Below you'll find net spin moments per atom for 9 crystals of space group C2. These are calculated values. I used VASP with r2SCAN. Before these runs, the structures were relaxed with a different method, PBE+U. I didn't calculate the mean atomic mass. It's taken from the formula of each crystal.

```
crystal       net moment per atom (μB)  mean atomic mass (u)
Li5Cr2Fe5O12                     0.503                    25
V2CoO3F6                         0.417                    27
Mg2Mn9ZnO16                      0.179                    31
MnCuAs2O7                        0.000                    35
Li5Fe2Ir2O10                     0.015                    36
VMn4CdO8                         0.000                    37
YFe2O4                           0.000                    38
Ba3Fe2Ge4O14                     0.000                    45
VPb7Bi2O12                       0.045                    96
```

Mean atomic mass and net spin moment per atom tend to go opposite ways. Where the mean atomic mass is higher, the net spin moment per atom is usually smaller. VPb7Bi2O12 and MnCuAs2O7 go against this. VPb7Bi2O12 has the higher mean atomic mass of the two (96 u against 35 u), but its net spin moment per atom is larger: 0.045 μB against 0.000 μB.